None of the values in this table are measured. The volume per atom, density and net spin moment per atom of these 16 crystals of space group Pmmm come from PBE calculations carried out in VASP 6.6.1. The mean atomic mass follows from the formula of each crystal and was not calculated.

| crystal | volume per atom (Å³) | density (g/cm³) | net moment per atom (μB) | mean atomic mass (u) |
|---|---|---|---|---|
| FePt3 | 14.92 | 17.844 | 0.959 | 160.3 |
| Ga2Co3Ag3 | 14.56 | 9.120 | 0.500 | 80.0 |
| NiPdPt2 | 14.49 | 15.910 | 0.412 | 138.8 |
| Fe4Co2AgAu | 13.27 | 10.104 | 1.757 | 80.8 |
| Fe2CoAu | 13.26 | 11.505 | 1.760 | 91.9 |
| Fe2CoPt | 12.78 | 11.875 | 1.907 | 91.4 |
| Mn2Fe2Ni3Pd | 12.47 | 8.389 | 1.847 | 63.0 |
| Ni3Pt | 12.23 | 12.600 | 0.592 | 92.8 |
| Ni3Pd | 12.11 | 9.684 | 0.584 | 70.6 |
| MnFeCo5Pt | 11.94 | 10.438 | 1.765 | 75.1 |
| MnFeNiCu | 11.90 | 8.127 | 1.575 | 58.3 |
| Ni5Pt | 11.80 | 11.455 | 0.601 | 81.4 |
| Mn3Fe9Co4 | 11.40 | 8.221 | 2.049 | 56.4 |
| Fe2Ni5Cu | 11.28 | 8.627 | 1.114 | 58.6 |
| HfTi2VO8 | 11.06 | 5.668 | 0.083 | 37.8 |
| Ti2VWO8 | 10.81 | 5.869 | 0.166 | 38.2 |

If we sort the table by volume per atom, FePt3 comes out on top with 14.92 Å³ and Ti2VWO8 at the bottom with 10.81 Å³. You will see that volume per atom and mean atomic mass tend to rise together: where the volume per atom is larger, the mean atomic mass is mostly higher as well. The tendency does not hold everywhere. Take Ga2Co3Ag3 and Ni3Pt: Ga2Co3Ag3 has the larger volume per atom, 14.56 Å³ against 12.23 Å³, but its mean atomic mass of 80.0 u is lower than the 92.8 u of Ni3Pt. Ga2Co3Ag3 and NiPdPt2 have nearly the same volume per atom, 14.56 Å³ and 14.49 Å³, but clearly different mean atomic masses: 80.0 u and 138.8 u.

Not every crystal in this list is necessarily one that can be made. Calculations like these do not decide that, and some of the crystals exist only on paper.